# Mean nearest-neighbour distance, Young's modulus and bulk modulus for a set of crystals that contain zinc

This table contains calculated values of mean nearest-neighbour distance, Young's modulus and bulk modulus for 14 crystals that contain zinc. All calculations were done in GPAW using PBE.

```
crystal	structure	mean nearest-neighbour distance (Å)	Young's modulus (GPa)	bulk modulus (GPa)
ScZnInC2	P-4m2	2.2686	84.2	91.68
MgZnSe2	Pmc2_1	2.5103	52.4	50.49
Mg3ZnSe4	Pm-3m	2.7361	98.3	63.32
NbZn3	Cu3Au type	2.7792	184.0	123.80
Li4ZnCd3As4	P-43m	2.6693	73.5	46.22
ZnSnP2	I-42d	2.4365	97.9	65.57
ZnSiAs2	I-42d	2.4163	104.9	67.41
ZnPt	P4/mmm	2.6886	170.4	174.80
Zn4S3O	P-43m	2.1733	89.7	80.49
Zn4TeSe3	P-43m	2.5168	67.0	53.37
LaZn	CsCl type	3.2572	65.9	46.79
ZnCd2Se3	I-4m2	2.5879	48.7	49.02
ZnSiO3	R-3	1.8388	162.0	183.83
Rb2CaZnBr6	Fm-3m	2.9171	26.8	23.75
```

With 184.0 GPa, NbZn3 has the highest Young's modulus in the table, while Rb2CaZnBr6 has the lowest, 26.8 GPa. A higher Young's modulus usually goes together with a higher bulk modulus in this table. This does not hold for Mg3ZnSe4 and ScZnInC2: Mg3ZnSe4 has the higher Young's modulus of the two, 98.3 GPa compared with 84.2 GPa, while its bulk modulus of 63.32 GPa is lower than the 91.68 GPa of ScZnInC2. Li4ZnCd3As4 and MgZnSe2 form another exception. Although Li4ZnCd3As4 has a higher Young's modulus than MgZnSe2 (73.5 GPa and 52.4 GPa), the bulk modulus of Li4ZnCd3As4 (46.22 GPa) is lower than that of MgZnSe2 (50.49 GPa).